Mean nearest-neighbour distance, elastic constant C11 and Debye temperature for crystals of two elements

The following table contains calculated mean nearest-neighbour distance, elastic constant C11 and Debye temperature for 13 crystals of two elements. All calculations used PBE and were run in SIESTA.

| crystal | structure | mean nearest-neighbour distance (Å) | C11 (GPa) | elastic Debye temperature (K) |
|---|---|---|---|---|
| SiC | rock salt | 2.04 | 380.9 | 1139.7 |
| VC | rock salt | 2.08 | 632.5 | 959.3 |
| AlN | zinc blende | 1.91 | 279.3 | 914.3 |
| TcO3 | ReO3 type | 1.89 | 545.9 | 711.1 |
| GaN | rock salt | 2.15 | 317.2 | 689.4 |
| BAs | zinc blende | 2.10 | 256.7 | 663.7 |
| Na2O | antifluorite | 2.44 | 101.6 | 480.1 |
| AlPd | CsCl type | 2.66 | 174.9 | 352.0 |
| ScIr3 | Cu3Au type | 2.79 | 332.7 | 349.8 |
| KH | rock salt | 2.85 | 29.8 | 315.2 |
| Ta3Sb | Pm-3n | 2.73 | 361.3 | 292.8 |
| SnS | rock salt | 2.94 | 128.6 | 279.0 |
| Mg3Bi | Cu3Au type | 3.27 | 54.9 | 203.6 |

Across the table, the elastic constant C11 is highest for VC (632.5 GPa) and lowest for KH (29.8 GPa). On the whole, the mean nearest-neighbour distance tends to be smaller where the elastic constant C11 is higher. Ta3Sb and BAs provide a counterexample. The elastic constant C11 of Ta3Sb is higher (361.3 GPa against 256.7 GPa), but the mean nearest-neighbour distance of Ta3Sb is larger (2.73 Å against 2.10 Å).